## The transverse speed of sound and volume per atom of crystals that contain scandium

The following table holds results for 10 crystals that contain scandium, namely their transverse speed of sound and volume per atom. These were computed with PET-OMat-S in UPET.

\begin{tabular}{lrr}
\hline
crystal & transverse speed of sound (km/s) & volume per atom (Å³) \\
\hline
ScAlCdTe2S2 (C2) & 1.7 & 30.66 \\
ScCr2 (P6\_3/mmc) & 2.3 & 14.86 \\
ScHfCo2 (P4/mmm) & 2.6 & 15.53 \\
YScV2O8 (I-4) & 3.4 & 11.50 \\
ScInN2 (C2/m) & 4.1 & 12.30 \\
ScAl2InN4 (Aem2) & 4.1 & 12.80 \\
ScReC2 (P6\_3/mmc) & 4.1 & 10.85 \\
ScAlB2N4 (Pm) & 4.3 & 9.77 \\
Sc3AlIn2N6 (Cm) & 4.4 & 11.55 \\
Sc3AlInN5 (C2/c) & 4.9 & 11.23 \\
\hline
\end{tabular}

The transverse speed of sound mostly runs against the volume per atom, so that a larger volume per atom tends to come with a lower transverse speed of sound. One exception is Sc3AlIn2N6 compared with ScReC2: its volume per atom is larger, 11.55 Å³ against 10.85 Å³, but its transverse speed of sound of 4.4 km/s is higher than the 4.1 km/s of ScReC2.

If only the 5 crystals that contain nitrogen are considered, the mean transverse speed of sound is 4.4 km/s. The remaining crystals give a mean of 2.8 km/s. Looking at the transverse speed of sound column, Sc3AlInN5 comes out on top with 4.9 km/s and ScAlCdTe2S2 at the bottom with 1.7 km/s.